The table below lists the density of states near the Fermi level, density and volume per atom of 7 crystals that contain silicon, all calculated with PBEsol in VASP 6.6.1.

| crystal | structure | DOS within 0.2 eV of the Fermi level (states/eV per atom) | density (g/cm³) | volume per atom (Å³) |
|---|---|---|---|---|
| Co3PtSi4 | Amm2 | 0.60 | 8.550 | 11.76 |
| BaNi4Si2Pb | P-6m2 | 0.70 | 7.805 | 16.90 |
| ZrHfV2Si4 | Pm | 0.66 | 6.732 | 14.92 |
| RuMo2Si6 | P-3m1 | 0.53 | 5.618 | 15.16 |
| Si3Pb | P2/m | 0.12 | 5.049 | 23.96 |
| ZnSiSbP | Pmm2 | 0.16 | 4.514 | 22.64 |
| CaMgSi | P-6m2 | 0.49 | 2.244 | 22.80 |

In most cases, a crystal whose density is higher has a smaller volume per atom. Compared with ZrHfV2Si4, BaNi4Si2Pb has the higher density (7.805 g/cm³ against 6.732 g/cm³), yet its volume per atom of 16.90 Å³ is larger than the 14.92 Å³ of ZrHfV2Si4.

You might expect the larger volume per atom of BaNi4Si2Pb to make it less dense than ZrHfV2Si4. It is denser, however, because its atoms are heavier on average (79.4 u against 60.5 u). Density is mean atomic mass divided by volume per atom, so the greater mass wins. The density ranges from 2.244 g/cm³ for CaMgSi up to 8.550 g/cm³ for Co3PtSi4.